## Results for films with (11-20) faces: mean nearest-neighbour distance and surface energy

We calculated mean nearest-neighbour distance and surface energy for 13 films with (11-20) faces with PET-OMat-S in UPET 0.3.1, and the results are collected in the table below.

| crystal | crystal structure | film | mean nearest-neighbour distance (Å) | surface energy (J/m²) |
|---|---|---|---|---|
| KInS2(11-20) | R-3m | 3.9 Å | 2.691 | 0.10 |
| InAuTe2(11-20) | P3m1 | 6.9 Å | 2.746 | 0.15 |
| MgCdTe2(11-20) | P3m1 | 9.2 Å | 2.784 | 0.21 |
| Cd3SeS2(11-20) | P3m1 | 4.3 Å | 2.508 | 0.25 |
| Ga2In3Sb4As(11-20) | R3m | 9.0 Å | 2.695 | 0.37 |
| In2SbAs(11-20) | R3m | 6.7 Å | 2.747 | 0.39 |
| CaZn2Sb2(11-20) | P-3m1 | 8.8 Å | 2.785 | 0.41 |
| AlGa2As3(11-20) | P3m1 | 4.0 Å | 2.425 | 0.49 |
| TiZnO3(11-20) | R3c | 7.7 Å | 1.858 | 0.95 |
| Y2ScAlO6(11-20) | P-6m2 | 7.0 Å | 1.978 | 1.01 |
| SiSnC2(11-20) | R3m | 5.0 Å | 1.845 | 1.76 |
| MgGeN2(11-20) | R-3m | 7.4 Å | 2.011 | 1.97 |
| TaNbN2(11-20) | P-6m2 | 7.3 Å | 2.141 | 2.69 |

In most cases a larger mean nearest-neighbour distance goes along with a lower surface energy. Compare CaZn2Sb2(11-20) with KInS2(11-20): CaZn2Sb2(11-20) has the larger mean nearest-neighbour distance, 2.785 Å against 2.691 Å, and still its surface energy is higher, 0.41 J/m² against 0.10 J/m². If we split the table, the 4 crystals that contain indium come to 0.25 J/m² on average for surface energy, and the remaining ones to 1.08 J/m².